### Films that contain tin: surface energy and mean nearest-neighbour distance

The following table reports calculated surface energy and mean nearest-neighbour distance for 13 films that contain tin. The calculations were made with PET-OMAD-S, and UPET 0.3.1 was used throughout.

```
crystal,crystal structure,film,surface energy (J/m²),mean nearest-neighbour distance (Å)
BaSn5(11-20),P6/mmm,5.3 Å,0.354,3.11
SnPbTe2(110),P4/mmm,16.2 Å,0.223,3.08
HfSn2(0001),P6_222,10.3 Å,1.232,2.94
YAuSn(110),half-Heusler,11.7 Å,1.281,2.82
LuAuSn(110),half-Heusler,4.7 Å,1.181,2.75
InAgSn(11-20),P3m1,3.5 Å,0.624,2.72
SnPbSeS(11-20),R3m,10.7 Å,0.458,2.70
CdSnAs2(11-20),R-3m,6.0 Å,0.627,2.69
Cu2AgSn(001),Cmcm,11.0 Å,0.931,2.65
La2SnS5(100),Pbam,7.9 Å,0.190,2.65
CuSn(10-10),NiAs type,10.7 Å,0.891,2.56
HfSnS4(110),Imma,10.4 Å,0.457,2.47
ZnSnN2(11-20),P-6m2,3.7 Å,1.073,2.03
```

No clear relation between the mean nearest-neighbour distance and the surface energy can be discerned in this table. A mean surface energy of 0.368 J/m² is found for the 3 crystals that contain sulfur, and one of 0.842 J/m² for all other crystals in the table. At the upper end of the range in surface energy stands YAuSn(110), with 1.281 J/m². At the lower end stands La2SnS5(100), with 0.190 J/m². CdSnAs2(11-20) and La2SnS5(100) have nearly the same mean nearest-neighbour distance (2.69 Å and 2.65 Å) but clearly different values of surface energy (0.627 J/m² and 0.190 J/m²).